For 9 point defects in crystals that contain cobalt we give the maximum atomic spin moment and density of states near the Fermi level. All values were computed with PBEsol using VASP 6.6.1.

| crystal | crystal structure | defect | max. spin moment of an atom (μB) | DOS within 0.4 eV of the Fermi level (states/eV per atom) |
|---|---|---|---|---|
| CdCoAs | P4/nmm | As interstitial, cell of 25 atoms | 0.21 | 0.589 |
| TaAlCo2 | Heusler | Pb-doped, cell of 32 atoms | 0.96 | 0.621 |
| Co3S4 | Fd-3m | Co-on-S antisite, cell of 28 atoms | 1.80 | 0.725 |
| CoO | R-3m | Li-doped, cell of 28 atoms | 2.35 | 0.867 |
| AlCo | NiAs type | 5.56% In | 0.62 | 0.878 |
| Zn2Co3 | P3m1 | 5.56% Al | 1.53 | 0.894 |
| CoCuPt2 | Pmmm | 12.5% Pd | 1.96 | 0.962 |
| FeCo2Ni | P4/mmm | 12.5% Zn | 2.58 | 1.054 |
| FeCo2 | P-3m1 | 25% Pt | 2.44 | 1.104 |

The maximum atomic spin moment ranges from 0.21 μB for the As interstitial in CdCoAs to 2.58 μB for FeCo2Ni with 12.5% Zn. The maximum atomic spin moment and the density of states near the Fermi level tend to rise together. Compare the Co-on-S antisite in Co3S4 with AlCo with 5.56% In: the maximum atomic spin moment is 1.80 μB and 0.62 μB respectively, so the Co-on-S antisite in Co3S4 has the larger maximum atomic spin moment, yet its density of states near the Fermi level is lower (0.725 states/eV per atom against 0.878 states/eV per atom). Li-doped CoO and Zn2Co3 with 5.56% Al are a further exception. Li-doped CoO has the larger maximum atomic spin moment (2.35 μB against 1.53 μB), yet its density of states near the Fermi level of 0.867 states/eV per atom is lower than that of Zn2Co3 with 5.56% Al, which is 0.894 states/eV per atom.